## Crystals of space group R3m that contain carbon compared by lattice parameter a and formation energy

Here are 6 crystals of space group R3m that contain carbon, with their lattice parameter a and formation energy as calculated with PBE+D3(BJ) using CP2K.

| crystal | a (Å) | formation energy (eV/atom) |
|---|---|---|
| SiC | 3.0700 | −0.33 |
| GeSnCO | 3.7181 | 0.05 |
| Si2GeC | 3.5248 | 0.38 |
| GeSnPbC | 4.0748 | 0.83 |
| GeSnCS | 4.0982 | 0.59 |
| GeSnSeC | 4.1724 | 0.73 |

Looking at lattice parameter a alone, GeSnSeC leads with 4.1724 Å, and SiC trails with 3.0700 Å. By and large, the larger the lattice parameter a, the higher the formation energy. The tendency has exceptions, among them GeSnCO and Si2GeC. Although the lattice parameter a of GeSnCO is larger, at 3.7181 Å against 3.5248 Å, its formation energy is lower: 0.05 eV/atom against 0.38 eV/atom.